### Table of Young's modulus, volume per atom and bulk modulus for crystals of four elements

The values in the table are computed ones: the Young's modulus, volume per atom and bulk modulus of 8 crystals of four elements, from SevenNet-0+D3(BJ) runs in SevenNet 0.13.0. Unlike the other columns, the mean atomic mass needs no calculation. It follows from the formula.

| crystal | structure | mean atomic mass (u) | Young's modulus (GPa) | volume per atom (Å³) | bulk modulus (GPa) |
|---|---|---|---|---|---|
| LaGd3Pt4Bi4 | P-43m | 186 | 71 | 25.5 | 90 |
| ZrTiSe2S2 | P3m1 | 60 | 52 | 20.9 | 46 |
| Al6Sb3AsP2 | P31m | 55 | 60 | 24.6 | 67 |
| YIn2Cu3O6 | C2/m | 50 | 60 | 14.4 | 127 |
| CdHg5Se5S | Pm | 129 | 22 | 28.7 | 41 |
| Bi2Sb2Te3S3 | R3m | 114 | 31 | 28.4 | 44 |
| ZrSiN2O | Cc | 33 | 109 | 15.7 | 116 |
| YScAl2O6 | P-3m1 | 28 | 225 | 11.1 | 186 |

The volume per atom and the bulk modulus broadly run against each other here. Where the volume per atom is larger, the bulk modulus is mostly lower. An example that breaks the trend is LaGd3Pt4Bi4, which has a larger volume per atom than ZrTiSe2S2 (25.5 Å³ and 20.9 Å³) but a bulk modulus that is higher (90 GPa and 46 GPa).

Averaged over the 3 crystals that contain oxygen, the bulk modulus is 143 GPa. For the remaining crystals the average is 58 GPa. The highest bulk modulus belongs to YScAl2O6 (186 GPa), the lowest bulk modulus to CdHg5Se5S (41 GPa).